Computed values: minimum direct gap and formation energy of crystals of space group C2/m

The table covers 7 crystals of space group C2/m. Its columns give the minimum direct gap and formation energy. Every value comes from a calculation with r2SCAN in VASP.

```
crystal     minimum direct gap (eV)  formation energy (eV/atom)
Mg4ZrHfO8                       4.6                     -3.3180
LiNbO3                          3.6                     -2.7976
SiGe3O8                         3.1                     -2.1126
SiGe2SnO8                       2.7                     -2.0424
AlInCu2O4                       1.5                     -1.7812
Pb10SeS9                        0.7                     -0.6760
Cd3SiGe2N6                      1.7                      0.0792
```

The formation energy ranges from -3.3180 eV/atom for Mg4ZrHfO8 to 0.0792 eV/atom for Cd3SiGe2N6. In most pairs of crystals, the one with the higher formation energy has the smaller minimum direct gap. Check Cd3SiGe2N6 and AlInCu2O4 for yourself. Cd3SiGe2N6 has the higher formation energy (0.0792 eV/atom, against -1.7812 eV/atom for AlInCu2O4), yet its minimum direct gap (1.7 eV) is larger than that of AlInCu2O4 (1.5 eV).